**Density and volume per atom for a set of crystals that contain selenium**

For 15 crystals that contain selenium, the density and volume per atom were calculated with r2SCAN, using the unnamed code, and the results are collected in the following table. Unlike the other quantities, the mean atomic mass is not calculated but derived from the chemical formula.

```
crystal               mean atomic mass (u)  density (g/cm³)  volume per atom (Å³)
Hg2TeSe (P3m1)                         152              7.8                 32.55
Cd3Hg3Te2SeS3 (P31m)                   114              6.5                 29.29
YAuSe2 (P3m1)                          111              6.7                 27.38
ZnTlAsSe (R3m)                         106              6.5                 26.90
LaZnSbSe (P4/nmm)                      101              6.3                 26.52
ZnCdTeSe (Cm)                           96              5.6                 28.64
Y4Sb2Se3 (P-43m)                        93              4.2                 36.42
In2CuAgSe4 (I-4)                        90              5.7                 26.26
ZrSe (WC type)                          85              7.0                 20.12
GaInSe3 (R-3)                           84              5.9                 23.64
Ge3SnSe8 (C2)                           81              4.6                 29.34
MgMnSe2 (P-4m2)                         59              3.8                 25.64
Na2Se (P6_3/mmc)                        42              3.1                 22.64
RbSeCF3 (P2_1/c)                        39              3.0                 21.67
Mg5SeS4 (C2/m)                          33              3.0                 18.18
```

In general, the volume per atom increases with the mean atomic mass, although the correspondence is not strict. One departure concerns LaZnSbSe and Ge3SnSe8. With a mean atomic mass of 101 u, LaZnSbSe exceeds Ge3SnSe8 (81 u), while its volume per atom, at 26.52 Å³, is smaller than that of Ge3SnSe8, at 29.34 Å³. The mean volume per atom is 30.16 Å³ among the 3 crystals that contain tellurium and 25.39 Å³ among those that do not.